Below are 11 crystals that contain aluminium with their band gaps, as calculated in VASP 6.6.1 with G0W0@PBE. Before these calculations, all structures were relaxed with PBE. The mean atomic mass in the table comes straight from the formula, not from the calculations.

```
crystal    structure  band gap (eV)  mean atomic mass (u)
AlGa2Sb3       I-4m2          0.764                    89
Al5GaAs5P         Pm          1.867                    51
Al3BAs4        P-43m          1.066                    49
AlGa3P4           Cm          2.158                    45
Al3As2P        I-4m2          2.131                    44
YAlO3       P6_3/mmc          5.397                    33
YAlO3             Cc          5.546                    33
GaAlN2        Pmc2_1          4.125                    31
Sc3AlN4        Pm-3m          1.334                    27
AlGaF6           R-3         10.186                    26
Al2O3           R-3c          8.511                    20
```

AlGaF6 comes out with the largest band gap, at 10.186 eV, while AlGa2Sb3 has the smallest band gap, at 0.764 eV. On the whole, the band gap and the mean atomic mass move in opposite directions: a larger band gap tends to come with a lower mean atomic mass. The trend breaks for AlGa3P4 and Sc3AlN4. AlGa3P4 has a band gap of 2.158 eV and Sc3AlN4 one of 1.334 eV, yet the mean atomic mass is 45 u for AlGa3P4 and 27 u for Sc3AlN4, so higher for AlGa3P4. If we split the table, the 3 crystals that contain oxygen average 6.485 eV in band gap, and the remaining ones 2.954 eV.